The following table lists 9 crystals that contain scandium together with their volume per atom and band gap, values that were obtained from vdW-DF3-opt2 calculations carried out in Quantum ESPRESSO. Unlike the other columns, the mean atomic mass is not calculated but simply follows from the formula of each crystal.

| crystal | structure | mean atomic mass (u) | volume per atom (Å³) | band gap (eV) |
|---|---|---|---|---|
| ScBN2 | P3m1 | 20.9 | 10.14 | 2.008 |
| Sc2GeSe4 | R3m | 68.3 | 24.01 | 0.000 |
| MgSc2Se4 | R-3m | 61.4 | 27.34 | 1.450 |
| Sc2AlB3N6 | P31m | 19.4 | 9.51 | 2.397 |
| ScAl2B3N6 | P31m | 17.9 | 8.91 | 3.565 |
| ScAgO2 | P6_3/mmc | 46.2 | 13.78 | 2.178 |
| Sc3InO | Pm-3m | 53.1 | 17.12 | 0.000 |
| Sc3AlO | Pm-3m | 35.6 | 16.51 | 0.000 |
| ScAlO3 | R3c | 24.0 | 9.88 | 4.732 |

The 4 crystals that contain aluminium have a mean band gap of 2.673 eV, while the remaining ones have a mean of 1.127 eV. Broadly speaking, the band gap falls as the volume per atom rises in this set, so that crystals with a larger volume per atom mostly show a smaller band gap. An exception can be seen in MgSc2Se4 compared with Sc3InO, since MgSc2Se4 has a larger volume per atom (27.34 Å³ as opposed to 17.12 Å³) but a larger band gap (1.450 eV as opposed to 0.000 eV).